We computed the lattice parameter b, lattice parameter c, volume per atom and formation energy of 6 crystals of space group Imma that contain gallium at the r2SCAN level in the unnamed code, and the table gathers the values.

| crystal | b (Å) | c (Å) | volume per atom (Å³) | formation energy (eV/atom) |
|---|---|---|---|---|
| ZnAlGaO4 | 5.83 | 8.2195 | 9.9 | -2.4472 |
| MgAlGaO4 | 5.84 | 8.2300 | 9.9 | -2.8071 |
| InGaZnO4 | 6.18 | 8.6397 | 11.5 | -1.8496 |
| MgGaInO4 | 6.19 | 8.6572 | 11.6 | -2.2188 |
| GaInCdO4 | 6.41 | 8.9253 | 12.6 | -1.7616 |
| ScAlGa | 5.32 | 7.4588 | 17.5 | -0.5795 |

Sorting the crystals by lattice parameter c gives exactly the same order as sorting them by lattice parameter b, with no exceptions. Averaged over the 3 crystals that contain indium, the lattice parameter b is 6.26 Å. For the remaining crystals it is 5.66 Å. The lattice parameter b ranges from 5.32 Å for ScAlGa to 6.41 Å for GaInCdO4.